### Calculated density, maximum zone-centre phonon frequency without LO shift and formation energy of crystals of four elements

Calculations with PET-OMAD-S in UPET give the density, maximum zone-centre phonon frequency without LO shift and formation energy of the 13 crystals of four elements listed below.

| crystal | structure | density (g/cm³) | max. phonon at Γ, no LO shift (cm⁻¹) | formation energy (eV/atom) |
|---|---|---|---|---|
| Ge3Sn2Te2Se3 | R3m | 6.2 | 178 | -0.256 |
| Ta3NbWMo3 | Cmm2 | 14.0 | 223 | -0.073 |
| ZnHg5SeS5 | P2 | 7.3 | 284 | -0.287 |
| Al2InSb2As | Imm2 | 4.7 | 332 | -0.157 |
| LiGaAuPt | F-43m | 13.1 | 352 | -0.465 |
| HfTiSiGe | Pmm2 | 8.3 | 355 | -0.534 |
| Ta2Nb4AsP5 | Imm2 | 8.4 | 385 | -1.014 |
| TiNbSiGe | Cmm2 | 6.5 | 388 | -0.462 |
| Al2Ga4Sb3P3 | P3m1 | 4.5 | 412 | -0.186 |
| Hf3TiAlSi3 | Pm | 8.6 | 433 | -0.756 |
| ZrTiNb4N6 | C2 | 7.8 | 605 | -1.446 |
| HfTi4CN4 | R3m | 7.4 | 670 | -1.762 |
| Al2B3AsN4 | Cm | 4.0 | 1005 | -0.690 |

The density ranges from 4.0 g/cm³ for Al2B3AsN4 to 14.0 g/cm³ for Ta3NbWMo3. The density does not follow the maximum zone-centre phonon frequency without LO shift in any clear way within this set. The 4 crystals that contain aluminium have a mean density of 5.5 g/cm³, the others one of 8.8 g/cm³. Nearly the same maximum zone-centre phonon frequency without LO shift does not mean the same density, as LiGaAuPt (352 cm⁻¹, 13.1 g/cm³) and HfTiSiGe (355 cm⁻¹, 8.3 g/cm³) show.